# Crystals that contain palladium: calculated Young's modulus, Poisson's ratio and minimum optical phonon frequency

Listed below are 15 crystals that contain palladium together with their Young's modulus, Poisson's ratio and minimum optical phonon frequency, as calculated with SevenNet-0 using SevenNet. The column with the mean atomic mass is derived from the formula and not from any calculation.

| crystal | structure | Young's modulus (GPa) | Poisson's ratio | mean atomic mass (u) | min. optical phonon at Γ (cm⁻¹) |
|---|---|---|---|---|---|
| AlInPd | half-Heusler | 36.9 | 0.43 | 83 | 140 |
| Co2CuPd | P4mm | 139.9 | 0.34 | 72 | 108 |
| Co5Pd | R32 | 132.1 | 0.38 | 67 | 88 |
| Fe2Ni5Pd | Pmmm | 143.0 | 0.36 | 64 | 99 |
| Co3Pd | P-6m2 | 158.8 | 0.35 | 71 | 55 |
| AuPd5Sn2 | Amm2 | 47.5 | 0.44 | 121 | 25 |
| Cu5PdSn2 | Pm | 56.4 | 0.42 | 83 | 71 |
| MgPdO2 | Pmna | 82.4 | 0.39 | 41 | 103 |
| Ni2PdPt | P2/m | 169.6 | 0.36 | 105 | 46 |
| Co3Pd | Imm2 | 149.4 | 0.34 | 71 | 89 |
| Hf3Pd2Si3 | Cmcm | 114.7 | 0.38 | 104 | 50 |
| Co6PdPt | P4/mmm | 131.5 | 0.36 | 82 | 78 |
| NiPd2IrGe2 | P2_1/m | 60.8 | 0.43 | 102 | 50 |
| PdRuSn8 | I-4c2 | 29.8 | 0.41 | 116 | 19 |
| FePd | WC type | 122.2 | 0.34 | 81 | 103 |

- The mean Poisson's ratio is 0.42 among the 3 crystals that contain tin and 0.37 among the others.
- In general, a higher Young's modulus goes with a lower Poisson's ratio, although the trend is not strict.
- One counterexample is Fe2Ni5Pd, whose Young's modulus of 143.0 GPa is higher than that of FePd (122.2 GPa). Its Poisson's ratio of 0.36 is nevertheless higher than the 0.34 found for FePd.
- Ni2PdPt and Co2CuPd form a further exception: the higher Young's modulus belongs to Ni2PdPt (169.6 GPa compared with 139.9 GPa), yet its Poisson's ratio is higher (0.36 compared with 0.34).